## Shear modulus and elastic constant C13: results for crystals of space group P3m1

This table covers 9 crystals of space group P3m1. Listed are shear modulus and elastic constant C13, calculated at the r2SCAN+D3(BJ) level with GPAW.

| crystal | shear modulus (GPa) | C13 (GPa) |
|---|---|---|
| AlGaInP3 | 45.88 | 44.6 |
| Al3As2P | 47.11 | 42.1 |
| Zn4TeS3 | 32.54 | 40.5 |
| AlGaInAs3 | 38.02 | 34.1 |
| AlGaInSb3 | 28.21 | 24.8 |
| LaInTe3 | 12.07 | 18.2 |
| GaIn3Se4 | 16.11 | 11.1 |
| Al4Se3S | 19.16 | 9.0 |
| HfSeS | 25.70 | 8.2 |

Crystals with a higher shear modulus mostly have a higher elastic constant C13 as well. Compare HfSeS and LaInTe3: HfSeS has the higher shear modulus (25.70 GPa, 12.07 GPa), yet its elastic constant C13 of 8.2 GPa is lower than that of LaInTe3, 18.2 GPa. The 3 crystals that contain selenium have a mean elastic constant C13 of 9.4 GPa. The others average 34.0 GPa.